Crystals of space group Fd-3m: bulk modulus and elastic constant C44

For 9 crystals of space group Fd-3m, the following table gives the bulk modulus and elastic constant C44 as calculated with r2SCAN in VASP 6.6.1.

```
crystal  bulk modulus (GPa)  C44 (GPa)
SnTe2                  24.3       11.5
ZrS2                   44.5       38.1
TiS2                   53.7       41.9
WS2                    84.3       58.0
SnO2                   96.3       77.2
MnO2                  116.1       95.2
TiO2                  117.2      103.0
NbW                   245.8       55.4
TaW                   259.5       69.0
```

The elastic constant C44 is highest for TiO2, at 103.0 GPa, and lowest for SnTe2, at 11.5 GPa. Crystals with a higher bulk modulus tend to have a higher elastic constant C44 as well, though the relation is not strict. The tendency does not hold for NbW and SnO2. With 245.8 GPa against 96.3 GPa, NbW has the higher bulk modulus, yet its elastic constant C44 is lower: 55.4 GPa against 77.2 GPa. The mean elastic constant C44 is 91.8 GPa among the 3 crystals that contain oxygen and 45.6 GPa among the others.